# Crystals that contain sulfur: computed mean nearest-neighbour distance and density

We calculate the mean nearest-neighbour distance and density of 6 crystals that contain sulfur with PBE, using VASP, and collect the results in the table below.

| crystal | mean nearest-neighbour distance (Å) | density (g/cm³) |
|---|---|---|
| ZrNbGe2S8 (Immm) | 2.4207 | 3.82 |
| Sr2SO (P4/mmm) | 2.8583 | 3.97 |
| Ba3WS6 (Fm-3m) | 2.7039 | 4.42 |
| In5S5Cl (P2_1/m) | 2.6591 | 4.61 |
| Zn5Pb2Te6S (R3m) | 2.7017 | 5.68 |
| MgHg3SeS3 (Pm) | 2.5568 | 6.19 |

In this table the density and the mean nearest-neighbour distance show no clear relation. The density is highest for MgHg3SeS3, at 6.19 g/cm³, and lowest for ZrNbGe2S8, at 3.82 g/cm³.